Computed lattice parameter c and mean nearest-neighbour distance of crystals of the NiAs type that contain lead

Below you find the lattice parameter c and mean nearest-neighbour distance for 6 crystals of the NiAs type that contain lead. The numbers are calculated values. We used PBE in VASP. The column for mean atomic mass needs no calculation. The formula gives it directly.

| crystal | mean atomic mass (u) | c (Å) | mean nearest-neighbour distance (Å) |
|---|---|---|---|
| PbS | 119.6 | 7.33 | 3.0144 |
| SiPb | 117.6 | 7.51 | 2.9610 |
| RhPb | 155.1 | 5.83 | 2.7824 |
| CrPb | 129.6 | 5.79 | 2.8897 |
| PbTe | 167.4 | 7.96 | 3.3043 |
| PtPb | 201.1 | 5.55 | 2.8284 |

Crystals with a larger mean nearest-neighbour distance tend to have a larger lattice parameter c as well. PbS and SiPb break the pattern. PbS has the larger mean nearest-neighbour distance, at 3.0144 Å against 2.9610 Å. Its lattice parameter c, 7.33 Å, is smaller than the 7.51 Å of SiPb. Of all crystals here, PbTe has the largest mean nearest-neighbour distance: 3.3043 Å. RhPb has the smallest mean nearest-neighbour distance: 2.7824 Å.